# Calculated values of change in volume per atom and distance to the site's neighbours across point defects in crystals that contain silicon

We report the change in volume per atom and distance to the site's neighbours of 16 point defects in crystals that contain silicon. Every value results from a calculation with SevenNet-0 in SevenNet.

```
crystal,crystal structure,defect,change in volume (%),mean distance to neighbours (Å)
TiSiO4,P2/c,4.17% N,1.70,1.855
Si3GeO8,Immm,"Fe-doped, cell of 36 atoms",2.71,1.945
Si3C,P3m1,"As-doped, cell of 36 atoms",0.10,2.017
Si2GeN4,R3m,"In-doped, cell of 28 atoms",5.70,2.153
TaSi2C3,P3m1,"Sc-doped, cell of 48 atoms",0.37,2.168
ScNi2Si2,I4/mmm,10% Co,-0.18,2.257
AlCuSi2O6,C2/c,"Hg-doped, cell of 40 atoms",-0.47,2.297
CdSiP2,I-42d,25% Zn,-2.69,2.442
Si,Ia-3,1.56% As,0.45,2.450
Si3Ge4Pb,Amm2,"In-doped, cell of 32 atoms",-1.83,2.624
WSi2,I4/mmm,"Ti-doped, cell of 27 atoms",0.32,2.633
Si3Sn,P3m1,"Bi-doped, cell of 36 atoms",0.73,2.673
Ti3Co3SiGe2,P-62m,16.7% Ru,1.71,2.690
Si2GeSn2,Imm2,25% In,6.22,2.744
Hf3Si2,P4/mbm,"Ge-doped, cell of 30 atoms",0.41,2.779
Ni5Pt3Si4,P3m1,25% Bi,13.22,3.061
```

The largest change in volume per atom belongs to Ni5Pt3Si4 with 25% Bi (13.22 %) and the smallest change in volume per atom to CdSiP2 with 25% Zn (-2.69 %). We find no clear trend linking the distance to the site's neighbours to the change in volume per atom across these crystals.